We calculated volume per atom and density for 15 crystals that contain gold with PET-OMat-S in UPET, and the results are collected in the table below. The average atomic mass needs no calculation of this kind, since the formula fixes it.

| crystal | structure | volume per atom (Å³) | density (g/cm³) | mean atomic mass (u) |
|---|---|---|---|---|
| TmAu | CsCl type | 22.4 | 13.557 | 183 |
| VAu4 | C2/m | 17.1 | 16.262 | 168 |
| Ag2Au2Pt | P2/c | 17.2 | 15.523 | 161 |
| AgAu2Sn | P4/mmm | 19.8 | 12.989 | 155 |
| AgAu | Imma | 17.8 | 14.203 | 152 |
| MgAuBi | P4/nmm | 24.7 | 9.629 | 143 |
| Zr2InAu2 | P4/mbm | 20.9 | 10.987 | 138 |
| LiAu2Sb2 | I4/mmm | 25.3 | 8.444 | 129 |
| In4Ag3Au | P3m1 | 21.7 | 9.384 | 122 |
| Cu5Au4Sn3 | P3m1 | 17.2 | 11.792 | 122 |
| Ni6CuAu5 | Pmm2 | 15.7 | 12.332 | 117 |
| MnZn2Au | P4/mmm | 14.9 | 10.643 | 96 |
| Al2Au | CdI2 type | 17.1 | 8.107 | 84 |
| TiZn2Ni2Au | P4mm | 13.8 | 9.872 | 82 |
| Cu5AuCl6 | R3 | 20.6 | 4.875 | 61 |

Sorting by mean atomic mass mostly sorts by density as well: crystals with a higher mean atomic mass generally show a higher density. The trend breaks for MgAuBi and Ni6CuAu5. With 143 u against 117 u, the mean atomic mass of MgAuBi is higher, while its density of 9.629 g/cm³ is lower than the 12.332 g/cm³ of Ni6CuAu5.

Why is MgAuBi less dense than Ni6CuAu5 despite its heavier atoms? Each atom occupies more space, 24.7 Å³ compared with 15.7 Å³, and that outweighs the extra mass. The same kind of exception shows up for LiAu2Sb2 and MnZn2Au. Although LiAu2Sb2 has the higher mean atomic mass of the two (129 u vs. 96 u), its density of 8.444 g/cm³ is lower than the 10.643 g/cm³ of MnZn2Au. For LiAu2Sb2, the larger volume per atom (25.3 Å³, versus 14.9 Å³ for MnZn2Au) is what makes it less dense, even though its atoms are heavier on average. VAu4 comes out on top for density with 16.262 g/cm³, while Cu5AuCl6 sits at the bottom with 4.875 g/cm³.